## Point defects in crystals that contain lead, calculated gap between filled and empty levels and maximum shift of a host atom

The table below lists the gap between filled and empty levels and maximum shift of a host atom of 6 point defects in crystals that contain lead, calculated with PBE in SIESTA 5.4.2.

| crystal | crystal structure | defect | gap between filled and empty levels (eV) | max. shift of a host atom (Å) |
|---|---|---|---|---|
| PbSb2O6 | P-31m | Sb vacancy, cell of 26 atoms | 0.00 | 0.25 |
| PbS | rock salt | Pb vacancy, cell of 31 atoms | 0.00 | 0.08 |
| PbIF | – | I vacancy, sheet, cell of 23 atoms | 0.00 | 0.09 |
| CdPb5TeS5 | Cm | Pb vacancy (site 5 of 5), cell of 23 atoms | 0.65 | 0.83 |
| CaPbF4 | R-3m | Pb vacancy, −1% biaxial strain in the (0001) plane, cell of 23 atoms | 0.73 | 0.31 |
| Si3PbO8 | C2 | F interstitial, cell of 25 atoms | 0.99 | 0.82 |

There was a general trend in the table for the maximum shift of a host atom to be larger when the gap between filled and empty levels was larger. The trend did not hold for the Pb vacancy in CaPbF4 and the Pb vacancy in CdPb5TeS5: the Pb vacancy in CaPbF4 had the larger gap between filled and empty levels (0.73 eV, against 0.65 eV for the Pb vacancy in CdPb5TeS5), but its maximum shift of a host atom, 0.31 Å, was smaller than that of the Pb vacancy in CdPb5TeS5, 0.83 Å.